Data on point defects in crystals that contain cobalt: substitution energy and density of states near the Fermi level

This table gives substitution energy and density of states near the Fermi level for 9 point defects in crystals that contain cobalt. They were computed in VASP 6.6.1 at the PBE level.

```
crystal     crystal structure                      defect  substitution energy (eV)  DOS within 0.4 eV of the Fermi level (states/eV per atom)
CoNi2RuSi8               Cmmm  Ag-doped, cell of 24 atoms                       2.8                                                       0.25
Co2NiS4              I4_1/amd  Pb-doped, cell of 28 atoms                       2.6                                                       0.64
Co2B                   I4/mcm   C-doped, cell of 24 atoms                       1.9                                                       1.03
CoPtSi2                Pmc2_1  Cu-doped, cell of 32 atoms                       1.4                                                       0.27
Co3NiSi8                Pm-3m  Ge-doped, cell of 24 atoms                       0.7                                                       0.28
Fe9Co7                  Pm-3m  Zn-doped, cell of 32 atoms                       0.5                                                       0.64
YGa5Co                 P4/mmm  Fe-doped, cell of 28 atoms                       0.3                                                       0.37
CoNi3Si8                Pm-3m  Mn-doped, cell of 24 atoms                       0.3                                                       0.27
Fe7Co                   Im-3m  Pt-doped, cell of 32 atoms                      -0.2                                                       0.77
```

At 1.03 states/eV per atom, the density of states near the Fermi level of C-doped Co2B is the highest in the table. The lowest is that of Ag-doped CoNi2RuSi8, at 0.25 states/eV per atom. Here the substitution energy shows no consistent relation to the density of states near the Fermi level. Averaged over the 4 crystals that contain silicon, the density of states near the Fermi level is 0.27 states/eV per atom. For the rest it is 0.69 states/eV per atom.

Each defect is neutral, and its energy assumes that atoms are exchanged with the pure elements.